**Computed values for crystals of space group C2/m that contain selenium: density, mean nearest-neighbour distance and formation energy**

Calculations with rev-vdW-DF2 in VASP gave the density, mean nearest-neighbour distance and formation energy of 15 crystals of space group C2/m that contain selenium. The table below shows the results. The mean atomic mass was not computed in the calculations. It is derived from the formula.

| crystal | density (g/cm³) | mean atomic mass (u) | mean nearest-neighbour distance (Å) | formation energy (eV/atom) |
|---|---|---|---|---|
| Bi2TeSe2 | 7.540 | 141 | 2.96 | -0.3406 |
| Sb2Te2Se | 6.194 | 116 | 2.93 | -0.1568 |
| PtSbSe3 | 7.984 | 111 | 2.65 | -0.2070 |
| Pt2TeSeS2 | 8.602 | 110 | 2.47 | -0.3807 |
| ZrHf4Se10 | 7.089 | 106 | 2.67 | -1.3502 |
| TiPt3Se8 | 8.232 | 105 | 2.54 | -0.5208 |
| Sb2AsTeSe | 6.210 | 105 | 2.71 | -0.0970 |
| NbWSe4 | 7.737 | 99 | 2.56 | -0.7046 |
| Ga4Te3Se3 | 6.112 | 90 | 2.65 | -0.2726 |
| Ge2Pb2Se3S3 | 6.057 | 89 | 2.61 | -0.2486 |
| HfTiSe3S | 6.073 | 83 | 2.57 | -1.3338 |
| CrAsSe3 | 5.347 | 73 | 2.52 | -0.2433 |
| Ti3Te2Se2S2 | 4.941 | 69 | 2.53 | -1.1053 |
| GePSe3 | 4.439 | 68 | 2.35 | -0.1324 |
| ScMnSe3 | 4.815 | 67 | 2.50 | -0.8150 |

Most crystals with a larger mean nearest-neighbour distance also show a higher mean atomic mass. The tendency does not hold for Ge2Pb2Se3S3 and Pt2TeSeS2. The mean nearest-neighbour distance of Ge2Pb2Se3S3 is larger: 2.61 Å against 2.47 Å. But its mean atomic mass is lower: 89 u against 110 u. The mean nearest-neighbour distance is almost equal for TiPt3Se8 (2.54 Å) and Ti3Te2Se2S2 (2.53 Å). The mean atomic mass is not: 105 u against 69 u. Bi2TeSe2 has the largest mean nearest-neighbour distance in the table (2.96 Å). The smallest belongs to GePSe3 (2.35 Å).